## Calculated minimum direct gap and volume per atom of crystals of space group Fd-3m

This table gathers calculated values of minimum direct gap and volume per atom for 6 crystals of space group Fd-3m. The calculations used revPBE and were run in GPAW.

```
crystal  minimum direct gap (eV)  volume per atom (Å³)
Ge3N4                       1.73                  10.4
Sn3N4                       0.19                  13.7
GeO2                        2.10                  22.1
Zr3N4                       0.82                  13.8
TiO2                        3.23                  25.1
Si3N4                       3.34                   8.6
```

In this set, the volume per atom spans 8.6 Å³ (Si3N4) to 25.1 Å³ (TiO2). We find no clear connection between the volume per atom and the minimum direct gap in this set. The series Si3N4 8.6 Å³, Ge3N4 10.4 Å³, Sn3N4 13.7 Å³ shows a volume per atom that increases at every step down the group. With revPBE, volumes usually come out a little large, and densities correspondingly a little low.